**Elastic constant C12, volume per atom, elastic constant C11 and elastic constant C44 for a set of crystals that contain indium**

This table holds 15 crystals that contain indium. The elastic constant C12, volume per atom, elastic constant C11 and elastic constant C44 shown for each were calculated with PET-OMAD-S in UPET.

| crystal | structure | C12 (GPa) | volume per atom (Å³) | C11 (GPa) | C44 (GPa) |
|---|---|---|---|---|---|
| AlInB2N4 | R3m | 215 | 9.2 | 264 | 77.8 |
| YIn2BN4 | I4/mmm | 55 | 12.1 | 170 | 40.8 |
| InB2P3 | I-4m2 | 57 | 15.3 | 191 | 75.1 |
| ScTaInC | P6_3mc | 66 | 16.2 | 229 | 72.9 |
| Nb8In | I4/mmm | 136 | 18.0 | 165 | 26.4 |
| Li2InCd | F-43m | 36 | 18.4 | 50 | 42.5 |
| MgInAgSn | F-43m | 62 | 21.9 | 44 | 7.5 |
| MgIn4CdS8 | F-43m | 60 | 22.5 | 85 | 32.6 |
| In2CuSn2 | I4/mmm | 42 | 22.7 | 74 | 5.3 |
| Al2In3P5 | I-4m2 | 34 | 23.3 | 126 | 45.1 |
| CaInGe | P-62m | 38 | 23.9 | 71 | 20.4 |
| ZnIn4P4S | R3m | 43 | 24.3 | 112 | 26.2 |
| MgInSn2 | Heusler | 53 | 24.8 | 33 | 11.1 |
| GaIn2As3 | I-4m2 | 25 | 26.4 | 99 | 36.9 |
| AlIn4SbAs4 | I-4 | 36 | 28.1 | 80 | 33.5 |

In most cases, the crystals whose elastic constant C12 is higher are those whose volume per atom is smaller. Among the exceptions I count MgInSn2 and Li2InCd. Here the crystal with the higher elastic constant C12, MgInSn2 (53 GPa against 36 GPa), has the larger volume per atom (24.8 Å³ against 18.4 Å³). The same happens with Nb8In and YIn2BN4. Although the elastic constant C12 of Nb8In is higher than that of YIn2BN4 (136 GPa and 55 GPa), the volume per atom of Nb8In is larger: 18.0 Å³ compared with 12.1 Å³. Of all entries, AlIn4SbAs4 has the largest volume per atom, at 28.1 Å³, and AlInB2N4 the smallest, at 9.2 Å³. Averaged over the 3 crystals that contain boron, the volume per atom is 12.2 Å³, against 22.5 Å³ for the rest.